The table below lists the elastic constant C44, bulk modulus and transverse speed of sound of 17 crystals of four elements, calculated with PET-MAD-S 1.6 in UPET.

| crystal | C44 (GPa) | bulk modulus (GPa) | transverse speed of sound (km/s) |
|---|---|---|---|
| Cs2NaLaCl6 (Fm-3m) | 8 | 19.6 | 1.79 |
| Cd5HgTe3S3 (P3m1) | 8 | 45.0 | 1.46 |
| MgCd5Se3S3 (P3m1) | 14 | 53.8 | 1.82 |
| Mg2Cd4Se3S3 (P3m1) | 14 | 54.0 | 1.94 |
| In2AgBiSe2 (I-4m2) | 14 | 42.7 | 1.43 |
| Li5GaTeN2 (P4/mmm) | 15 | 38.3 | 2.85 |
| NaLaTeSe (R3m) | 18 | 31.7 | 2.03 |
| K2Pb2SbP (P3m1) | 18 | 24.4 | 1.72 |
| Pb2BrClF2 (P4mm) | 19 | 44.8 | 1.60 |
| MgSnTeSe (P4/mmm) | 21 | 48.7 | 2.32 |
| SrAgHSe (P4/nmm) | 26 | 47.3 | 2.08 |
| GaIn2AsP2 (P3m1) | 29 | 63.7 | 2.60 |
| Al3B2As2P3 (R3m) | 55 | 94.7 | 4.44 |
| ZrHfGeN (R3m) | 94 | 166.7 | 3.01 |
| V2SiS2N2 (P-6m2) | 138 | 196.6 | 5.51 |
| Nb2MoCN2 (P3m1) | 183 | 271.1 | 4.81 |
| NbVBC (P3m1) | 206 | 255.3 | 5.17 |

Averaged over the 4 crystals that contain nitrogen, the elastic constant C44 is 108 GPa. The remaining crystals average 35 GPa. As a rule, though not in every case, the elastic constant C44 is higher where the transverse speed of sound is higher. The tendency does not hold for Mg2Cd4Se3S3 and Pb2BrClF2. The transverse speed of sound is 1.94 km/s for Mg2Cd4Se3S3 and 1.60 km/s for Pb2BrClF2, while the elastic constant C44 is 14 GPa and 19 GPa respectively, so the elastic constant C44 of Mg2Cd4Se3S3 is lower. Li5GaTeN2 and SrAgHSe provide a further counter-example. The transverse speed of sound is higher for Li5GaTeN2 than for SrAgHSe, at 2.85 km/s and 2.08 km/s respectively, whereas the elastic constant C44 of Li5GaTeN2 (15 GPa) is lower than that of SrAgHSe (26 GPa).

It should be borne in mind that calculations of this kind leave open whether each crystal can be made, as some exist only on paper.